**Films with (010) faces, band gap and ionisation energy from calculation**

The table lists the calculated band gap and ionisation energy of 17 films with (010) faces, obtained with PBEsol in VASP 6.6.1.

| crystal | crystal structure | film | band gap (eV) | ionisation energy (eV) |
|---|---|---|---|---|
| ZnWO4(010) | P2/c | 11.4 Å | 3.0 | 7.155 |
| Sc5Al5In10Sb4N16(010) | – | 8 Å, Sb at the surface | 0.9 | 5.349 |
| In6Sb2AsP3(010) | Cm | 19.5 Å | 0.3 | 4.693 |
| Al4Ga3In2N9(010) | – | 14 Å, In at the surface | 0.3 | 4.586 |
| Hf3Sn3S4O8(010) | – | 7 Å, S at the surface | 1.3 | 6.700 |
| CaAgSb(010) | Pnma | 4.6 Å | 0.5 | 3.975 |
| Mg3Zn2O5(010) | Immm | 4.2 Å | 2.4 | 5.218 |
| GaIn2As2P(010) | Imm2 | 8.3 Å | 0.8 | 4.896 |
| Ga3InN4(010) | Cm | 8.2 Å | 1.1 | 5.644 |
| Y3AlO6(010) | Cm | 3.5 Å | 3.0 | 5.240 |
| GaAlP2(010) | Pmc2_1 | 13.3 Å | 1.5 | 5.427 |
| SrCaSn(010) | Pnma | 10.3 Å | 0.3 | 3.032 |
| SrF2(010) | Pnma | 3.8 Å | 6.9 | 8.407 |
| Ga2In2BiP3(010) | Cm | 10.2 Å | 0.6 | 4.692 |
| AlGaIn2As3P(010) | Cm | 10.3 Å | 0.8 | 5.104 |
| Ga3Sb2As(010) | Imm2 | 12.7 Å | 0.3 | 4.558 |
| LaSbO4(010) | Pbcn | 19.4 Å | 2.7 | 5.322 |

The 7 crystals that contain indium have a mean band gap of 0.7 eV, the others one of 2.2 eV. A higher ionisation energy tends to go with a larger band gap. Although the ionisation energy of Hf3Sn3S4O8(010) is higher than that of Y3AlO6(010) (6.700 eV against 5.240 eV), its band gap is smaller (1.3 eV against 3.0 eV).